Calculated bulk modulus, shear modulus and band gap for crystals that contain barium

In this example, GPAW and PBEsol were used to calculate the bulk modulus, shear modulus and band gap for 6 crystals that contain barium, and the results are collected in the table below. Keep in mind that the mean atomic mass needs no calculation of this kind, since the formula already fixes it.

```
crystal   structure  bulk modulus (GPa)  mean atomic mass (u)  shear modulus (GPa)  band gap (eV)
BaCdC2O6       R-3m               73.90                  37.0                 23.0            2.8
BaPb2     CdI2 type               33.37                 183.9                 16.6            0.0
Ba3Sr         Fm-3m               10.18                 124.9                  6.2            0.0
Ba4Bi2O      I4/mmm               35.54                 140.5                 20.9            0.5
Ba3GeS4       Pm-3m               49.31                  76.6                 25.8            1.2
BaSn2         P-3m1               36.22                 124.9                 19.4            0.0
```

One trend stands out: when the band gap is larger, the shear modulus is in most cases higher too. Not every pair follows it. Compare BaCdC2O6 and Ba3GeS4: the band gap of BaCdC2O6 is 2.8 eV, that of Ba3GeS4 is 1.2 eV, but for the shear modulus we find 23.0 GPa for BaCdC2O6 and 25.8 GPa for Ba3GeS4, so the shear modulus of BaCdC2O6 is lower.